Crystals that contain silicon: density, effective electron mass, volume per atom and band gap

In this experiment the density, effective electron mass, volume per atom and band gap of 7 crystals that contain silicon were computed with PBE+D3(BJ), and VASP was used for all runs. The table collects the results.

| crystal | structure | density (g/cm³) | electron mass (mₑ) | volume per atom (Å³) | band gap (eV) |
|---|---|---|---|---|---|
| MgAl2SiO6 | P-3m1 | 3.3 | 0.47 | 10.164 | 1.413 |
| SiC | zinc blende | 3.2 | 0.29 | 10.275 | 1.351 |
| ZnAl2SiO6 | P-3m1 | 3.9 | 0.43 | 10.296 | 0.562 |
| Al2CdSiO6 | P-3m1 | 4.4 | 0.39 | 10.886 | 0.406 |
| SiO2 | P6_222 | 2.4 | 0.52 | 13.833 | 5.606 |
| Si2GeO6 | C222 | 2.8 | 0.55 | 14.689 | 4.563 |
| Si2GePb3Cl18 | R32 | 3.2 | 3.84 | 29.846 | 2.224 |

As a rule, where the density is higher, the band gap is smaller. MgAl2SiO6 and SiC go against this tendency: MgAl2SiO6 has the higher density (3.3 g/cm³ against 3.2 g/cm³), yet its band gap is larger, 1.413 eV against 1.351 eV. In the density column, the top value is found for Al2CdSiO6 and the bottom value for SiO2, 4.4 g/cm³ and 2.4 g/cm³ respectively. If only the 3 crystals that contain aluminium are taken, the mean density is 3.9 g/cm³. For the crystals that remain it is 2.9 g/cm³. As is usual for PBE+D3(BJ), the calculated band gaps are likely to be smaller than measured ones.